Table of surface energy, work function and mean nearest-neighbour distance for films that contain germanium

This table collects calculated surface energy, work function and mean nearest-neighbour distance for 9 films that contain germanium, obtained with r2SCAN in the unnamed code.

```
crystal             crystal structure    film  surface energy (J/m²)  work function (eV)  mean nearest-neighbour distance (Å)
SnGeSiC(11-20)                    R3m   9.4 Å                  1.260               4.679                                 2.05
NiGe(001)                        Pnma   8.8 Å                  1.571               4.617                                 2.33
NiRuGe2(001)                     P2_1   9.5 Å                  1.943               4.549                                 2.38
CoNiSiGe(010)                  Pmc2_1   5.8 Å                  2.299               4.327                                 2.23
WSiGe(0001)                    P3_212   8.9 Å                  1.619               4.315                                 2.50
Ti2MoGe2(100)                  P4/mbm  13.2 Å                  2.342               4.302                                 2.56
Ti2SiGe(010)                     C2/m   3.6 Å                  1.677               3.848                                 2.61
Zr6GeBi2(10-10)                 P-62m   6.6 Å                  1.332               3.692                                 2.82
Zr3Ti3SiGe2(10-10)              P-62m   6.1 Å                  2.281               3.562                                 2.64
```

The mean nearest-neighbour distance tends to fall as the work function rises across the table. NiGe(001) and CoNiSiGe(010) are one exception to this tendency: NiGe(001) has the larger work function (4.617 eV against 4.327 eV), yet its mean nearest-neighbour distance is larger (2.33 Å against 2.23 Å). The 3 crystals that contain titanium have a mean work function of 3.904 eV. The others have a mean work function of 4.363 eV.